For 9 crystals that contain tantalum, shear modulus, elastic constant C12 and mean nearest-neighbour distance were calculated with PET-OMat-S using UPET. The results are given below.

```
crystal            shear modulus (GPa)  C12 (GPa)  mean nearest-neighbour distance (Å)
Ta2Nb3 (R-3m)                    20.37      155.4                                 2.82
TaAl10Cu (R-3)                   32.12       71.2                                 2.75
Ta2Al5Rh (P4/mmm)                63.46      138.9                                 2.72
TaNbRu2 (P4/mmm)                 74.95      148.8                                 2.72
TaNb4C5 (P-6m2)                  85.77      174.2                                 2.28
Ta2B (CdI2 type)                 91.86      112.5                                 2.26
TiTaSi (P-62m)                   95.79       95.2                                 2.58
TaCo2Rh (P4/mmm)                134.29      196.5                                 2.63
TaNb4C2N3 (P-6m2)               172.59      167.8                                 2.25
```

- In general, where the mean nearest-neighbour distance is larger, the shear modulus is lower.
- Compare TaCo2Rh (mean nearest-neighbour distance 2.63 Å, shear modulus 134.29 GPa) with TaNb4C5 (mean nearest-neighbour distance 2.28 Å, shear modulus 85.77 GPa). Here the crystal with the larger mean nearest-neighbour distance has the higher shear modulus.
- The largest value of mean nearest-neighbour distance is found for Ta2Nb3, the smallest for TaNb4C2N3. The two values are 2.82 Å and 2.25 Å.